Volume per atom, density and density of states near the Fermi level of crystals that contain carbon

This file covers 12 crystals that contain carbon. Their volume per atom, density and density of states near the Fermi level are results of calculations with LDA in CP2K 2026.2, not measured values. The mean atomic mass is determined by the formula and is therefore independent of the method used.

\begin{tabular}{lrrrr}
\hline
crystal & mean atomic mass (u) & volume per atom (Å³) & density (g/cm³) & DOS within 0.2 eV of the Fermi level (states/eV per atom) \\
\hline
GeSn2C (P-4m2) & 81 & 20.65 & 6.476 & 0.09 \\
GePb5C4 (R3m) & 116 & 19.21 & 10.000 & 0.15 \\
Zr3Ti3In2C2 (P4mm) & 67 & 16.37 & 6.805 & 0.63 \\
Zr5As3C2 (R-3m) & 70 & 16.35 & 7.161 & 0.31 \\
SiGe3C2 (P3m1) & 45 & 14.62 & 5.111 & 0.31 \\
Ti3InC (Pm-3m) & 54 & 14.42 & 6.228 & 0.67 \\
Zr6CN3 (R3) & 60 & 14.03 & 7.117 & 0.59 \\
RbC8 (P6/mmm) & 20 & 13.00 & 2.577 & 0.23 \\
Zr4CN3 (Pm-3m) & 52 & 11.78 & 7.384 & 0.28 \\
Si5GeC4 (Imm2) & 26 & 11.57 & 3.746 & 0.08 \\
Zr3VC4 (Pm-3m) & 47 & 11.55 & 6.700 & 0.33 \\
ScB2C2 (P4/mbm) & 18 & 8.62 & 3.492 & 0.17 \\
\hline
\end{tabular}

Of the crystals listed, GePb5C4 has the highest density (10.000 g/cm³) and RbC8 the lowest (2.577 g/cm³). A higher mean atomic mass goes, for most of the crystals, with a higher density. One case that departs from this is GeSn2C, whose mean atomic mass of 81 u exceeds the 52 u of Zr4CN3, while its density of 6.476 g/cm³ is lower than the 7.384 g/cm³ of Zr4CN3. The atoms of GeSn2C take up more room than those of Zr4CN3 (20.65 Å³ against 11.78 Å³ per atom). This is the reason GeSn2C is the less dense of the two, even though its atoms are heavier.